Using UPET with PET-MAD-S 1.6, we computed the mean nearest-neighbour distance and density for a set of 15 crystals of three elements, listed in the table that follows. Mean atomic masses are included for reference. They come from the formulas, not from the calculations.

| crystal | structure | mean nearest-neighbour distance (Å) | mean atomic mass (u) | density (g/cm³) |
|---|---|---|---|---|
| SnBi2Se4 | Cmme | 2.93 | 121.8 | 6.9 |
| GeSn14C | F-43m | 2.60 | 109.2 | 5.7 |
| ZnHg6S7 | I-4m2 | 2.52 | 106.7 | 7.1 |
| CuAgSn | R-3m | 2.61 | 96.7 | 8.3 |
| Hf3CN2 | P6_322 | 2.28 | 95.9 | 13.4 |
| GeSnSe2 | Cm | 2.71 | 87.3 | 5.6 |
| NiCuRu | I4mm | 2.51 | 74.4 | 10.4 |
| TaMo2N3 | P-6m2 | 2.19 | 69.1 | 11.2 |
| Ag3Cl2F | I4/mmm | 2.45 | 68.9 | 5.9 |
| RbCaAs | P4/nmm | 3.15 | 66.8 | 3.2 |
| Nb3WC4 | Pm-3m | 2.23 | 63.8 | 9.6 |
| ZnSnN2 | R3m | 2.04 | 53.0 | 6.5 |
| B3Sb2P | I-4m2 | 2.14 | 51.2 | 5.4 |
| Mg2SeS | Pmc2_1 | 2.49 | 39.9 | 2.7 |
| Zn4SeO7 | F-43m | 1.85 | 37.7 | 5.1 |

The largest mean nearest-neighbour distance belongs to RbCaAs and the smallest mean nearest-neighbour distance to Zn4SeO7, with 3.15 Å and 1.85 Å respectively. There is a general tendency for a larger mean nearest-neighbour distance to come with a higher mean atomic mass, with some exceptions. An exception to this trend shows up with ZnHg6S7 and RbCaAs. Although ZnHg6S7 has the higher mean atomic mass of the two (106.7 u against 66.8 u), its mean nearest-neighbour distance is smaller, at 2.52 Å against 3.15 Å.